Computed elastic constant C33, elastic constant C12 and density for crystals of space group R3m that contain sulfur

We calculated the elastic constant C33, elastic constant C12 and density of 6 crystals of space group R3m that contain sulfur with Stillinger-Weber as implemented in LAMMPS 22 Jul 2025, and the table that follows reports the values obtained.

```
crystal     C33 (GPa)  C12 (GPa)  density (g/cm³)
Zn5Te3S2        116.8      78.60             5.14
Hg5TeSe2S2       86.7      42.47             8.08
Hg2TeS           82.8      39.46             8.02
Hg5Te2Se2S       78.2      37.74             8.14
Cd3HgSe3S       102.1      35.32             6.19
Cd7Se3S4        113.1      33.76             5.25
```

As a rule, though not without exceptions, the crystals with a higher density are those with a lower elastic constant C33. An exception to the trend appears when Hg5TeSe2S2 is compared with Hg2TeS. The density of Hg5TeSe2S2, 8.08 g/cm³, is higher than that of Hg2TeS, 8.02 g/cm³, and still its elastic constant C33 is higher, 86.7 GPa against 82.8 GPa.